### The minimum direct gap and effective electron mass of crystals of space group Fm-3m

The table below lists the minimum direct gap and effective electron mass of 11 crystals of space group Fm-3m, all calculated with mBJ in VASP. The geometries used here come from an earlier relaxation with PBEsol.

\begin{tabular}{lrr}
\hline
crystal & minimum direct gap (eV) & electron mass (mₑ) \\
\hline
Mg2ZrSnO6 & 3.2 & 0.4 \\
Ca2MgSO6 & 4.6 & 0.6 \\
K2NbBiO6 & 1.1 & 0.3 \\
TaAlGe2O6 & 2.9 & 0.3 \\
MgZnTl2H6 & 2.4 & 0.3 \\
YTaGe2O6 & 2.2 & 0.4 \\
Ba2MgSO6 & 3.2 & 0.5 \\
LuTaGe2O6 & 2.4 & 0.4 \\
ZrGe2SnO6 & 2.6 & 0.4 \\
Cs2InAgCl6 & 2.3 & 0.4 \\
Sr2MgSO6 & 4.0 & 0.5 \\
\hline
\end{tabular}

Of the crystals listed, Ca2MgSO6 has the largest minimum direct gap (4.6 eV) and K2NbBiO6 the smallest (1.1 eV). There is a tendency, rather than a strict rule, for a larger minimum direct gap to accompany a larger effective electron mass. The trend does not hold for TaAlGe2O6 and YTaGe2O6. Although the minimum direct gap of TaAlGe2O6 is larger (2.9 eV against 2.2 eV), its effective electron mass of 0.3 mₑ is smaller than the 0.4 mₑ of YTaGe2O6. Down the group, the minimum direct gap falls steadily: Ca2MgSO6 4.6 eV, Sr2MgSO6 4.0 eV, Ba2MgSO6 3.2 eV.